## Crystals of space group R3m: calculated formation energy and Fermi velocity

Calculated values of the formation energy and Fermi velocity are presented for 11 crystals of space group R3m. The calculations were carried out with VASP at the LDA level. The mean atomic mass is not a calculated quantity but follows directly from the chemical formula.

| crystal | formation energy (eV/atom) | mean Fermi velocity (×10⁵ m/s) | mean atomic mass (u) |
|---|---|---|---|
| ZrTiC | -0.6506 | 3.37 | 50.37 |
| HfVCN | -1.2544 | 4.16 | 63.86 |
| NbVCN | -0.9872 | 4.68 | 42.47 |
| ZnNiTe2 | -0.1494 | 5.19 | 94.82 |
| MgIrAs2 | 0.0526 | 5.20 | 91.59 |
| InAuSb2 | 0.0930 | 6.36 | 138.83 |
| HfNbCN | -1.3786 | 6.98 | 74.35 |
| NiPtTe2 | -0.2504 | 7.03 | 127.24 |
| SrCuAgSi | -0.2514 | 7.16 | 71.78 |
| HfTaCN | -1.3737 | 7.97 | 96.36 |
| SiGePb2 | 0.2381 | 8.03 | 128.78 |

In broad terms, the mean atomic mass tends to be higher where the Fermi velocity is higher. One exception is SrCuAgSi relative to ZnNiTe2. The Fermi velocity is 7.16 ×10⁵ m/s for SrCuAgSi and 5.19 ×10⁵ m/s for ZnNiTe2, but the mean atomic mass of SrCuAgSi, 71.78 u, is lower than the 94.82 u of ZnNiTe2.